The values of electronic permittivity, mean nearest-neighbour distance and band gap shown here for 11 crystals of three elements come from PBEsol calculations carried out in VASP. The column for mean atomic mass is derived from the formula alone and is not a calculated result. Band gaps calculated with PBEsol are usually smaller than measured ones.

| crystal | structure | electronic relative permittivity | mean nearest-neighbour distance (Å) | mean atomic mass (u) | band gap (eV) |
|---|---|---|---|---|---|
| TiSi3O8 | P-4 | 2.434 | 1.64 | 21.7 | 4.43 |
| TiSi2O6 | C2 | 2.885 | 1.65 | 22.2 | 4.27 |
| CsB3H3 | Fm-3m | 2.878 | 1.52 | 24.1 | 4.11 |
| Si2GeN4 | I-42d | 5.052 | 1.76 | 26.4 | 3.26 |
| Zn2SiO4 | I-42d | 3.471 | 1.74 | 31.8 | 2.71 |
| Mg3ZnS4 | P-6m2 | 5.095 | 2.44 | 33.3 | 1.62 |
| ZrZnO3 | R3c | 5.037 | 2.01 | 40.9 | 3.67 |
| Al5As3P2 | I-4m2 | 9.035 | 2.41 | 42.2 | 1.30 |
| Na4Br3Cl | Pm-3m | 2.845 | 2.92 | 45.9 | 4.27 |
| HfTiO4 | F-43m | 2.711 | 1.83 | 48.4 | 4.05 |
| PbTiO3 | R3m | 7.624 | 2.00 | 60.6 | 2.10 |

Crystals with a higher electronic permittivity mostly show a smaller band gap, with some exceptions. This does not hold for TiSi2O6 and HfTiO4. The electronic permittivity of TiSi2O6 is higher (2.885 against 2.711), but its band gap of 4.27 eV is larger than the 4.05 eV of HfTiO4.

The electronic permittivity of Si2GeN4 and of Mg3ZnS4 is nearly identical, at 5.052 and 5.095, yet the band gap is 3.26 eV for Si2GeN4 and 1.62 eV for Mg3ZnS4. Al5As3P2 has the highest electronic permittivity in the table, at 9.035, while TiSi3O8 has the lowest electronic permittivity, at 2.434.